# Table of mean nearest-neighbour distance and minimum direct gap for crystals of space group R3m that contain phosphorus

For 16 crystals of space group R3m that contain phosphorus, the table gives the mean nearest-neighbour distance and minimum direct gap as we calculate them with r2SCAN, using the unnamed plane-wave code. Calculations like these cannot tell whether every listed crystal can be made, and some exist only on paper.

```json
[
  {"crystal": "Al7As5P2", "mean nearest-neighbour distance (Å)": 2.4191, "minimum direct gap (eV)": 2.67},
  {"crystal": "Al6GaP7", "mean nearest-neighbour distance (Å)": 2.3698, "minimum direct gap (eV)": 2.62},
  {"crystal": "AlInP2", "mean nearest-neighbour distance (Å)": 2.4272, "minimum direct gap (eV)": 1.93},
  {"crystal": "B5SbAsP3", "mean nearest-neighbour distance (Å)": 2.0002, "minimum direct gap (eV)": 1.74},
  {"crystal": "Al4In3As4P3", "mean nearest-neighbour distance (Å)": 2.4598, "minimum direct gap (eV)": 1.39},
  {"crystal": "Ga7As5P2", "mean nearest-neighbour distance (Å)": 2.4110, "minimum direct gap (eV)": 1.24},
  {"crystal": "Al4SbAsP2", "mean nearest-neighbour distance (Å)": 2.4234, "minimum direct gap (eV)": 1.16},
  {"crystal": "GaIn3P4", "mean nearest-neighbour distance (Å)": 2.4799, "minimum direct gap (eV)": 0.90},
  {"crystal": "Ti2AlPd2P", "mean nearest-neighbour distance (Å)": 2.5266, "minimum direct gap (eV)": 0.72},
  {"crystal": "Al2Ga3SbP4", "mean nearest-neighbour distance (Å)": 2.3865, "minimum direct gap (eV)": 0.37},
  {"crystal": "Ga2In3As3P2", "mean nearest-neighbour distance (Å)": 2.4970, "minimum direct gap (eV)": 0.29},
  {"crystal": "In7As5P2", "mean nearest-neighbour distance (Å)": 2.6061, "minimum direct gap (eV)": 0.29},
  {"crystal": "Ti2InNi2P", "mean nearest-neighbour distance (Å)": 2.3649, "minimum direct gap (eV)": 0.28},
  {"crystal": "Al3Ga2Sb2P3", "mean nearest-neighbour distance (Å)": 2.4241, "minimum direct gap (eV)": 0.27},
  {"crystal": "Al4As2PN", "mean nearest-neighbour distance (Å)": 2.2256, "minimum direct gap (eV)": 0.21},
  {"crystal": "Ga4SbP3", "mean nearest-neighbour distance (Å)": 2.3881, "minimum direct gap (eV)": 0.18}
]
```

We find no clear link between mean nearest-neighbour distance and minimum direct gap here.